## Calculated elastic constant C12 and lattice thermal conductivity at 300 K for crystals that contain oxygen

For 11 crystals that contain oxygen, the elastic constant C12 and lattice thermal conductivity at 300 K were calculated with PBEsol, using Quantum ESPRESSO 7.5, and are collected in the following table.

| crystal | structure | C12 (GPa) | lattice thermal conductivity at 300 K (W/(m K)) |
|---|---|---|---|
| Sr6GeO8 | Fm-3m | 53 | 4.2 |
| NaTlO2 | R-3m | 74 | 5.2 |
| KNbO3 | R3m | 97 | 7.8 |
| Na2O | antifluorite | 19 | 8.0 |
| NaBO2 | I-42d | 70 | 10.1 |
| MgCO3 | R-3c | 75 | 15.4 |
| YCuO2 | P6_3/mmc | 71 | 17.7 |
| TiSiO4 | I-4m2 | 129 | 22.0 |
| MgZnO2 | P3m1 | 114 | 40.2 |
| CuRhO2 | R-3m | 115 | 64.1 |
| SiO2 | rutile | 197 | 80.0 |

Where the lattice thermal conductivity at 300 K is higher, the elastic constant C12 is mostly higher too. This does not hold for YCuO2 and KNbO3. The lattice thermal conductivity at 300 K of YCuO2 is higher (17.7 W/(m K) against 7.8 W/(m K)), but its elastic constant C12 is lower, at 71 GPa against 97 GPa.

The tendency is also broken by Na2O and NaTlO2. Although a higher lattice thermal conductivity at 300 K is found for Na2O (8.0 W/(m K), compared with 5.2 W/(m K) for NaTlO2), its elastic constant C12, 19 GPa, is lower than the 74 GPa of NaTlO2. Of all crystals listed, SiO2 has the highest elastic constant C12, at 197 GPa, and Na2O the lowest, at 19 GPa.